**Densities of states near the Fermi level for a set of crystals that contain calcium**

The following values of the densities of states near the Fermi level refer to 9 crystals that contain calcium and were obtained from MS2 calculations performed with GPAW. All structures used here were previously relaxed with PBEsol. Unlike the other columns, the mean atomic mass is obtained from the formula alone and not from the calculations.

```
crystal            mean atomic mass (u)  DOS within 0.2 eV of the Fermi level (states/eV per atom)
CaCu2Si2 (I4/mmm)                    45                                                       0.30
CaGeBP (P4/nmm)                      39                                                       0.25
CaNiGeH (P4/nmm)                     43                                                       0.35
CaFe2As2 (I4/mmm)                    60                                                       0.46
CaCo2Ge2 (I4/mmm)                    61                                                       0.33
CaNi2As2 (I4/mmm)                    61                                                       0.46
CaBe2Ge2 (P4/nmm)                    41                                                       0.16
CaCo2As2 (I4/mmm)                    62                                                       0.48
CaCuO2 (P4/mmm)                      34                                                       0.17
```

- Of all entries, the density of states near the Fermi level is highest for CaCo2As2 and lowest for CaBe2Ge2, the values being 0.48 states/eV per atom and 0.16 states/eV per atom respectively.
- A tendency can be seen for the density of states near the Fermi level to be higher in those crystals whose mean atomic mass is higher.
- The tendency does not hold for CaCo2Ge2 and CaFe2As2. With a mean atomic mass of 61 u, CaCo2Ge2 exceeds CaFe2As2 (60 u) in this respect, but its density of states near the Fermi level of 0.33 states/eV per atom is lower than that of CaFe2As2, which is 0.46 states/eV per atom.
- Separating the 3 crystals that contain arsenic from the others gives mean density of states near the Fermi level values of 0.47 states/eV per atom and 0.26 states/eV per atom respectively.